Computed mean nearest-neighbour distance and formation energy for a set of crystals that contain niobium

For 7 crystals that contain niobium, the mean nearest-neighbour distance and formation energy were calculated with PBE, using VASP. The results are given in the table below.

\begin{tabular}{lrr}
\hline
crystal & mean nearest-neighbour distance (Å) & formation energy (eV/atom) \\
\hline
Nb6GaGe (Pm-3) & 2.6324 & -0.237 \\
Nb6AlSiC4 (P-6m2) & 2.2984 & -0.613 \\
NbMoN2 (Imm2) & 2.1976 & -0.780 \\
Ti3NbN4 (Pm-3m) & 2.1496 & -1.552 \\
Zr2Hf2NbN5 (C2/m) & 2.2175 & -1.626 \\
NaNbSb2O6 (P4mm) & 2.0775 & -1.688 \\
Ca2YNbO6 (Cc) & 2.0715 & -3.038 \\
\hline
\end{tabular}

The mean nearest-neighbour distance ranges from 2.0715 Å for Ca2YNbO6 to 2.6324 Å for Nb6GaGe. The mean nearest-neighbour distance and the formation energy mostly move in the same direction. A crystal with a larger mean nearest-neighbour distance usually also has a higher formation energy. Compare Zr2Hf2NbN5 and NbMoN2: the mean nearest-neighbour distance is larger for Zr2Hf2NbN5 (2.2175 Å as opposed to 2.1976 Å), yet the formation energy of Zr2Hf2NbN5 is lower, at −1.626 eV/atom against −0.780 eV/atom. The mean nearest-neighbour distance of NaNbSb2O6 (2.0775 Å) is close to that of Ca2YNbO6 (2.0715 Å), but the formation energy is clearly different, at −1.688 eV/atom against −3.038 eV/atom.